### The effective electron mass, minimum direct gap and volume per atom of some crystals of space group R-3m

We calculated the effective electron mass, minimum direct gap and volume per atom of 6 crystals of space group R-3m with PBE+D3. The calculations were run in VASP. The results are in the table.

```
crystal  electron mass (mₑ)  minimum direct gap (eV)  volume per atom (Å³)
ZnSiN2                 0.43                     2.83                 8.613
ZnGeN2                 0.41                     1.02                 9.655
LiSbS2                 0.28                     0.97                20.025
LiSbSe2                0.17                     0.60                22.769
CdCl2                  0.38                     3.58                25.421
LiSbTe2                0.15                     0.73                27.874
```

In the table, the minimum direct gap ranges from 0.60 eV for LiSbSe2 to 3.58 eV for CdCl2. So CdCl2 has the largest minimum direct gap and LiSbSe2 the smallest minimum direct gap. In most cases, a larger minimum direct gap goes with a larger effective electron mass. There may be exceptions. An exception is CdCl2. Its minimum direct gap is larger than that of ZnSiN2, at 3.58 eV against 2.83 eV. Its effective electron mass is smaller, though, at 0.38 mₑ against 0.43 mₑ. We can follow one element down its group: LiSbS2 0.97 eV, LiSbSe2 0.60 eV, LiSbTe2 0.73 eV. The minimum direct gap does not follow a single direction.